## Calculated density and volume per atom for crystals with the half-Heusler structure

Using VASP 6.6.1 and r2SCAN, the density and volume per atom were calculated for 7 crystals with the half-Heusler structure, as listed in the table below. Keep in mind that the mean atomic mass comes straight from the formula, not from the calculations.

| crystal | density (g/cm³) | volume per atom (Å³) | mean atomic mass (u) |
|---|---|---|---|
| LiAlGe | 3.3 | 17.65 | 35.5 |
| SrHF | 3.6 | 16.39 | 35.9 |
| NaZnN | 4.6 | 12.22 | 34.1 |
| KAgO | 5.0 | 18.17 | 54.3 |
| NiSiGe | 6.2 | 14.17 | 53.1 |
| ZnHgP | 8.0 | 20.64 | 99.0 |
| HfPtGe | 12.9 | 19.18 | 148.7 |

In general, where the volume per atom is larger, the mean atomic mass is higher too, with some exceptions. It does not hold for LiAlGe and NiSiGe. Here the crystal with the larger volume per atom, LiAlGe (17.65 Å³ against 14.17 Å³), is also the one whose mean atomic mass is lower (35.5 u against 53.1 u). Of all the crystals listed, ZnHgP comes out with the largest volume per atom (20.64 Å³), while NaZnN has the smallest (12.22 Å³).